## The density of states near the Fermi level, surface energy and work function of films that contain sulfur

The table below lists the density of states near the Fermi level, surface energy and work function of 9 films that contain sulfur, which I calculated with LDA in GPAW.

```
crystal         crystal structure    film  DOS within 0.2 eV of the Fermi level (states/eV per atom)  surface energy (J/m²)  work function (eV)
MnZnS2(110)                P4/mmm   7.3 Å                                                       0.42                  0.611               4.445
CaMoS2Cl(100)               I-4m2   5.7 Å                                                       0.46                  0.708               4.567
TiS(11-20)                WC type   6.4 Å                                                       0.98                  2.106               3.953
Pt2TeSeS2(010)                 Cm   7.5 Å                                                       0.57                  1.257               5.358
CuS(001)                     Cmcm  13.2 Å                                                       0.20                  0.843               4.008
SeS(001)                   P4/mmm  11.0 Å                                                       0.43                  0.267               5.389
Pt3Se4S2(010)                  Cm   7.4 Å                                                       0.52                  1.351               5.311
Ti3AgS3(0001)            P6_3/mmc   4.5 Å                                                       0.87                  0.907               4.221
LiFeS2(10-10)               P-3m1  11.6 Å                                                       0.51                  0.570               4.969
```

Of the crystals in the table, TiS(11-20) has the highest density of states near the Fermi level (0.98 states/eV per atom) and CuS(001) the lowest (0.20 states/eV per atom). Broadly, I see density of states near the Fermi level and surface energy rising and falling together here, in the sense that a higher density of states near the Fermi level tends to come with a higher surface energy. Compare LiFeS2(10-10) and CuS(001). The density of states near the Fermi level is 0.51 states/eV per atom for LiFeS2(10-10) and 0.20 states/eV per atom for CuS(001), the surface energy 0.570 J/m² and 0.843 J/m². Here the crystal with the higher density of states near the Fermi level has the lower surface energy, contrary to the trend. The density of states near the Fermi level hardly separates Pt3Se4S2(010) from LiFeS2(10-10), at 0.52 states/eV per atom and 0.51 states/eV per atom, while the surface energy does, at 1.351 J/m² and 0.570 J/m².